### Results for crystals that contain silicon: bulk modulus, Debye temperature and Young's modulus

This brief records the bulk modulus, Debye temperature and Young's modulus calculated for 7 crystals that contain silicon. All values came from PBEsol calculations run in VASP 6.6.1.

| crystal | structure | bulk modulus (GPa) | elastic Debye temperature (K) | Young's modulus (GPa) |
|---|---|---|---|---|
| SrSi2 | R-3m | 60.29 | 411.94 | 104.33 |
| VRuSi | half-Heusler | 199.10 | 330.15 | 110.58 |
| Sr2SiCN4 | C2/m | 43.34 | 294.55 | 44.73 |
| Ta2Si3Ge | P4mm | 184.94 | 508.73 | 335.82 |
| NbSi | Cmcm | 197.93 | 528.63 | 263.86 |
| Al2Ru3Si | P-3m1 | 243.04 | 553.03 | 324.03 |
| TiSi2SnO8 | Immm | 247.99 | 810.10 | 346.94 |

Across the table, the Debye temperature ranged from 294.55 K for Sr2SiCN4 to 810.10 K for TiSi2SnO8. A higher Debye temperature tended to go with a higher Young's modulus. Against this, SrSi2 had a higher Debye temperature than VRuSi (411.94 K and 330.15 K), while its Young's modulus was lower (104.33 GPa and 110.58 GPa).